For 8 crystals that contain chromium, the band gap and net spin moment per atom were calculated with HSE06, using the unnamed code. The results are collected in the following table. Relaxation of the crystal structures had been carried out earlier, with rVV10. The mean atomic mass listed in the table followed from the formula alone, not from the calculations.

```
crystal     structure  mean atomic mass (u)  band gap (eV)  net moment per atom (μB)
CrBr3             R-3                    73            2.8                      0.75
Ti2CrSe2S4       P3m1                    48            0.0                      0.25
CrTe2           P-3m1                   102            0.0                      0.88
CrI3              R-3                   108            1.7                      0.75
CrTe2       CdI2 type                   102            0.0                      0.89
CrCl3             R-3                    40            3.8                      0.75
CrPS4            C2/m                    35            2.0                      0.50
CrAlCl2O2        Pmm2                    30            3.6                      0.50
```

In most cases, a crystal with a higher mean atomic mass than another also had a larger net spin moment per atom. This did not hold for Ti2CrSe2S4 and CrPS4. The mean atomic mass of Ti2CrSe2S4 was higher (48 u against 35 u), while its net spin moment per atom was smaller (0.25 μB against 0.50 μB).